Runs in the unnamed code with PBEsol gave the shear modulus, maximum zone-centre phonon frequency without LO shift and bulk modulus of the 14 crystals that contain oxygen listed in the table.

| crystal | structure | shear modulus (GPa) | max. phonon at Γ, no LO shift (cm⁻¹) | bulk modulus (GPa) |
|---|---|---|---|---|
| Rb2CuAuO2 | C2/m | 8 | 606.32 | 20.84 |
| SiO2 | P3_221 | 39 | 1134.29 | 31.56 |
| SrCuSeO | Cmcm | 22 | 524.45 | 51.18 |
| Mg4Bi2O | I4/mmm | 26 | 340.41 | 57.43 |
| TiSnPb2O6 | P4mm | 53 | 749.12 | 120.93 |
| SrZrTiPbO6 | Pmm2 | 39 | 785.25 | 126.31 |
| LiTaO3 | R3c | 89 | 903.35 | 128.32 |
| MgTiO3 | C2/m | 68 | 836.35 | 157.44 |
| SrSn2PbO6 | P4/mmm | 90 | 737.61 | 160.46 |
| Ba2VMnO6 | P4/mmm | 112 | 512.75 | 168.16 |
| BaTa2Al2Pb3O12 | I4mm | 110 | 919.59 | 184.31 |
| Ba2TiRuO6 | Fm-3m | 106 | 730.93 | 185.15 |
| CaTi2SnO6 | P4/mmm | 101 | 768.47 | 190.17 |
| VO2 | rutile | 119 | 696.62 | 248.44 |

The highest bulk modulus in the table was found for VO2, at 248.44 GPa. The lowest bulk modulus was that of Rb2CuAuO2, at 20.84 GPa. The table showed a tendency for the shear modulus to be higher in crystals whose bulk modulus was higher. Against this tendency, the shear modulus of CaTi2SnO6 (101 GPa) was lower than that of Ba2VMnO6 (112 GPa), even though CaTi2SnO6 had the higher bulk modulus (190.17 GPa against 168.16 GPa).